The table lists the Young's modulus, effective electron mass and elastic constant C11 of 9 crystals that contain iodine, calculated with PBE+D3(BJ) in VASP.

```
crystal           Young's modulus (GPa)  electron mass (mₑ)  C11 (GPa)
MgZnAsI (P3m1)                     28.6                0.06       76.1
Sb2Te2ICl (P3m1)                   34.8                0.19       51.8
Bi2Te2ICl (P3m1)                   31.2                0.22       47.3
As2Te2ICl (P3m1)                   44.1                0.23       68.8
Be2AsI (P3m1)                      57.7                0.40      130.7
Cd2I3Cl (R-3m)                     21.6                0.45       43.1
BiSbI3Cl3 (P3)                     14.3                0.46       26.8
Sr2I3Br (P3m1)                     16.1                0.73       25.2
YIO (P4/nmm)                       61.9                1.59      131.8
```

For effective electron mass, the extremes were YIO at 1.59 mₑ and MgZnAsI at 0.06 mₑ. Across the table, the elastic constant C11 gave no clear indication of the effective electron mass. Taken as a group, the 3 crystals that contain tellurium averaged 0.21 mₑ in effective electron mass, the remaining ones 0.61 mₑ.